Below are 6 crystals that contain tantalum with their density of states near the Fermi level, mean nearest-neighbour distance and formation energy, each calculated with rVV10 using the unnamed plane-wave code.

```
crystal	structure	DOS within 0.2 eV of the Fermi level (states/eV per atom)	mean nearest-neighbour distance (Å)	formation energy (eV/atom)
TaWCN	Pmm2	0.1	2.224	-0.556
TaMo2S6	C2/m	0.2	2.438	-0.933
Ta2NbCN2	Pm	0.2	2.109	-0.891
Ti2TaS6	C2/m	0.4	2.447	-1.357
Ti2TaSe6	C2/m	0.5	2.589	-0.968
TaNiTe2Se2	P-6m2	0.6	2.623	-0.385
```

In these crystals, the formation energy does not follow the density of states near the Fermi level in any clear way. Of all entries, TaNiTe2Se2 has the highest formation energy (-0.385 eV/atom) and Ti2TaS6 the lowest formation energy (-1.357 eV/atom).